### Formation energy and volume per atom of crystals of four elements

For this table I ran VASP 6.6.1 with r2SCAN on 9 crystals of four elements and took their formation energy and volume per atom from the output.

```json
[
  {"crystal": "Li4AgAuSb2", "structure": "P-4m2", "formation energy (eV/atom)": -0.56, "volume per atom (Å³)": 17.782},
  {"crystal": "LuZrNO2", "structure": "Pmma", "formation energy (eV/atom)": -2.62, "volume per atom (Å³)": 13.834},
  {"crystal": "Al3GaAs3P", "structure": "Pm", "formation energy (eV/atom)": -0.60, "volume per atom (Å³)": 22.210},
  {"crystal": "Hf3SnPb2O9", "structure": "P4/mmm", "formation energy (eV/atom)": -2.76, "volume per atom (Å³)": 13.931},
  {"crystal": "CoPt3Si3Ge", "structure": "Pm", "formation energy (eV/atom)": -0.58, "volume per atom (Å³)": 14.476},
  {"crystal": "Ti6V3WSi6", "structure": "P312", "formation energy (eV/atom)": -0.76, "volume per atom (Å³)": 14.469},
  {"crystal": "Ti3TaSi4Ge4", "structure": "C2", "formation energy (eV/atom)": -0.42, "volume per atom (Å³)": 14.971},
  {"crystal": "ZrHf2NbO8", "structure": "C222", "formation energy (eV/atom)": -3.53, "volume per atom (Å³)": 13.804},
  {"crystal": "TaNb2Ru2W", "structure": "P4mm", "formation energy (eV/atom)": -0.25, "volume per atom (Å³)": 16.157}
]
```

The spread in volume per atom is set by Al3GaAs3P, at 22.210 Å³, and ZrHf2NbO8, at 13.804 Å³. There is a loose tendency for crystals with a larger volume per atom to have a higher formation energy too.

I'd point out Al3GaAs3P and Ti3TaSi4Ge4 as a counterexample. Al3GaAs3P has a volume per atom of 22.210 Å³ and Ti3TaSi4Ge4 one of 14.971 Å³, while their formation energies are -0.60 eV/atom and -0.42 eV/atom, so the formation energy of Al3GaAs3P is lower. For the 3 crystals that contain oxygen I get a mean volume per atom of 13.856 Å³, against 16.678 Å³ for all the others.